For 11 crystals that contain molybdenum, the mean nearest-neighbour distance and formation energy were calculated with LDA using SIESTA 5.4.2, and the results are collected in the table. Unlike the other columns, the mean atomic mass did not come from the calculations. It followed directly from the formula.

| crystal | structure | mean nearest-neighbour distance (Å) | mean atomic mass (u) | formation energy (eV/atom) |
|---|---|---|---|---|
| NbMo3Te8 | P-6m2 | 2.734 | 117 | -0.2671 |
| MoPbSe4 | P3m1 | 2.730 | 103 | -0.1128 |
| WMoTe4 | Pmma | 2.719 | 132 | -0.1136 |
| Pt2Mo | Immm | 2.701 | 162 | -0.4154 |
| W2MoSi6 | I4/mmm | 2.581 | 70 | -0.4850 |
| Re2Mo2Se7S | P3m1 | 2.509 | 96 | -0.4215 |
| NbW2MoS8 | P-6m2 | 2.407 | 68 | -1.1802 |
| NbMoS4 | C2/m | 2.406 | 53 | -1.2305 |
| Nb7MoN8 | P2/m | 2.154 | 54 | -1.5222 |
| WMo2N3 | P-3m1 | 2.150 | 70 | -0.9919 |
| Ti4MoC2N3 | R3m | 2.101 | 35 | -1.6318 |

Of the crystals in the table, NbMo3Te8 had the largest mean nearest-neighbour distance, at 2.734 Å, and Ti4MoC2N3 the smallest mean nearest-neighbour distance, at 2.101 Å. The mean nearest-neighbour distance and the formation energy mostly rose together: crystals with a larger mean nearest-neighbour distance generally showed a higher formation energy. NbMoS4 did not follow this tendency. Its mean nearest-neighbour distance was larger than that of WMo2N3 (2.406 Å against 2.150 Å), yet its formation energy was lower, at -1.2305 eV/atom against -0.9919 eV/atom.